The table lists lattice parameter a, maximum zone-centre phonon frequency without LO shift and band gap for 19 crystals of space group I4/mcm. All values were calculated with PBE in the unnamed code.

```json
[
  {"crystal": "MnSn2", "a (Å)": 6.6442, "max. phonon at Γ, no LO shift (cm⁻¹)": 211.41, "band gap (eV)": 0.000},
  {"crystal": "SrRuO3", "a (Å)": 5.5553, "max. phonon at Γ, no LO shift (cm⁻¹)": 624.49, "band gap (eV)": 0.000},
  {"crystal": "ZnPbTe2", "a (Å)": 8.0550, "max. phonon at Γ, no LO shift (cm⁻¹)": 176.40, "band gap (eV)": 0.000},
  {"crystal": "MnSi2", "a (Å)": 5.6834, "max. phonon at Γ, no LO shift (cm⁻¹)": 410.10, "band gap (eV)": 0.000},
  {"crystal": "Na2Hg", "a (Å)": 7.5748, "max. phonon at Γ, no LO shift (cm⁻¹)": 142.10, "band gap (eV)": 0.000},
  {"crystal": "ZnPbS2", "a (Å)": 7.2428, "max. phonon at Γ, no LO shift (cm⁻¹)": 301.38, "band gap (eV)": 0.000},
  {"crystal": "MnGe2", "a (Å)": 5.9525, "max. phonon at Γ, no LO shift (cm⁻¹)": 305.67, "band gap (eV)": 0.000},
  {"crystal": "MgPbS2", "a (Å)": 7.2851, "max. phonon at Γ, no LO shift (cm⁻¹)": 340.09, "band gap (eV)": 0.167},
  {"crystal": "HgPbS2", "a (Å)": 7.3167, "max. phonon at Γ, no LO shift (cm⁻¹)": 254.30, "band gap (eV)": 0.262},
  {"crystal": "AlInO3", "a (Å)": 5.3371, "max. phonon at Γ, no LO shift (cm⁻¹)": 858.65, "band gap (eV)": 0.776},
  {"crystal": "ScBiO3", "a (Å)": 5.7156, "max. phonon at Γ, no LO shift (cm⁻¹)": 712.13, "band gap (eV)": 1.008},
  {"crystal": "SrSnO3", "a (Å)": 5.7344, "max. phonon at Γ, no LO shift (cm⁻¹)": 707.64, "band gap (eV)": 1.583},
  {"crystal": "SrTiO3", "a (Å)": 5.5552, "max. phonon at Γ, no LO shift (cm⁻¹)": 791.42, "band gap (eV)": 1.925},
  {"crystal": "CaMnF4", "a (Å)": 5.4595, "max. phonon at Γ, no LO shift (cm⁻¹)": 423.52, "band gap (eV)": 2.325},
  {"crystal": "LuScO3", "a (Å)": 5.6046, "max. phonon at Γ, no LO shift (cm⁻¹)": 815.69, "band gap (eV)": 2.719},
  {"crystal": "KSn2Cl5", "a (Å)": 8.1108, "max. phonon at Γ, no LO shift (cm⁻¹)": 246.83, "band gap (eV)": 3.002},
  {"crystal": "YScO3", "a (Å)": 5.6262, "max. phonon at Γ, no LO shift (cm⁻¹)": 791.74, "band gap (eV)": 3.012},
  {"crystal": "LaScO3", "a (Å)": 5.7306, "max. phonon at Γ, no LO shift (cm⁻¹)": 715.54, "band gap (eV)": 3.331},
  {"crystal": "SrZrO3", "a (Å)": 5.8095, "max. phonon at Γ, no LO shift (cm⁻¹)": 775.45, "band gap (eV)": 3.662}
]
```

AlInO3 has the highest maximum zone-centre phonon frequency without LO shift in the table, 858.65 cm⁻¹. The lowest maximum zone-centre phonon frequency without LO shift belongs to Na2Hg, with 142.10 cm⁻¹. Crystals with a larger lattice parameter a mostly have a lower maximum zone-centre phonon frequency without LO shift. SrZrO3 and CaMnF4 break the trend. The lattice parameter a is larger for SrZrO3 (5.8095 Å) than for CaMnF4 (5.4595 Å). The maximum zone-centre phonon frequency without LO shift is higher for SrZrO3 (775.45 cm⁻¹) than for CaMnF4 (423.52 cm⁻¹). The series MnSi2 410.10 cm⁻¹, MnGe2 305.67 cm⁻¹, MnSn2 211.41 cm⁻¹ replaces one element by the next one down its group. The maximum zone-centre phonon frequency without LO shift decreases at each step. Compare MnSi2 and LuScO3. The lattice parameter a is 5.6834 Å and 5.6046 Å, nearly equal. The maximum zone-centre phonon frequency without LO shift is 410.10 cm⁻¹ and 815.69 cm⁻¹, clearly different. Of the crystals in the table, 9 contain oxygen. Mean maximum zone-centre phonon frequency without LO shift of this group: 754.75 cm⁻¹. Mean maximum zone-centre phonon frequency without LO shift of the others: 281.18 cm⁻¹.